Distance to the site's neighbours and change in volume per atom across a set of point defects in crystals that contain tellurium

We take 9 point defects in crystals that contain tellurium and compare their distance to the site's neighbours and change in volume per atom, calculated with PBEsol using VASP 6.6.1.

| crystal | crystal structure | defect | mean distance to neighbours (Å) | change in volume (%) |
|---|---|---|---|---|
| PbTe | rock salt | P-doped, cell of 32 atoms | 2.9602 | -2.295 |
| Cd2HgTe2Se | P3m1 | Mn-doped, cell of 24 atoms | 2.6237 | -1.296 |
| SnPb2TeSe2 | C2/m | Ga-doped, cell of 30 atoms | 2.9738 | -0.651 |
| MgTe | I4/mmm | Al-doped, +1.5% biaxial strain in the (001) plane, cell of 32 atoms | 2.8935 | -0.175 |
| CdPbTeS | R3m | Bi-doped, cell of 28 atoms | 3.0113 | 0.079 |
| CdHg2Te3 | P3m1 | Bi-doped, cell of 24 atoms | 2.8253 | 0.340 |
| ZnTe | P6_422 | 16.7% Bi | 2.7567 | 1.039 |
| ReMoTe2S2 | Imm2 | 12.5% Bi | 2.9459 | 1.081 |
| Mg2Cd2Te3Se | Cm | 25% In | 2.8874 | 2.062 |

Looking at distance to the site's neighbours, the range runs from 2.6237 Å for Mn-doped Cd2HgTe2Se up to 3.0113 Å for Bi-doped CdPbTeS. In this table, change in volume per atom and distance to the site's neighbours show no clear relation. Split the table: the 3 crystals that contain lead average 2.9818 Å in distance to the site's neighbours, the remaining ones 2.8221 Å.